We report calculated density of states near the Fermi level, mean nearest-neighbour distance and surface energy for 8 films with (010) faces. Calculations used PBEsol in the unnamed code.

```
crystal       crystal structure    film  DOS within 0.2 eV of the Fermi level (states/eV per atom)  mean nearest-neighbour distance (Å)  surface energy (J/m²)
Ta2WCN2(010)               Amm2  13.2 Å                                                       0.33                               2.1605                    3.6
BaN2(010)                  C2/c   8.7 Å                                                       0.53                               1.6866                    0.7
W2C(010)                   Pbcn  12.1 Å                                                       0.54                               2.0777                    3.5
CaGaPt(010)                Pnma   8.8 Å                                                       0.56                               2.6468                    1.1
TiSi2(010)                 Fddd  10.2 Å                                                       0.57                               2.5018                    2.2
Zr4CN3(010)                C2/m   8.0 Å                                                       0.57                               2.1722                    2.9
Nb2AsP(010)                Imm2   8.5 Å                                                       0.72                               2.5060                    2.8
RhIr3(010)                 C2/m   5.4 Å                                                       1.86                               2.5432                    3.3
```

The data show a general trend of density of states near the Fermi level rising with mean nearest-neighbour distance. Compared with Nb2AsP(010), CaGaPt(010) has a larger mean nearest-neighbour distance (2.6468 Å against 2.5060 Å), while its density of states near the Fermi level is lower (0.56 states/eV per atom against 0.72 states/eV per atom).

Nb2AsP(010) and RhIr3(010) have nearly equal mean nearest-neighbour distance (2.5060 Å and 2.5432 Å) but clearly different density of states near the Fermi level (0.72 states/eV per atom and 1.86 states/eV per atom). The largest mean nearest-neighbour distance is found for CaGaPt(010), the smallest mean nearest-neighbour distance for BaN2(010).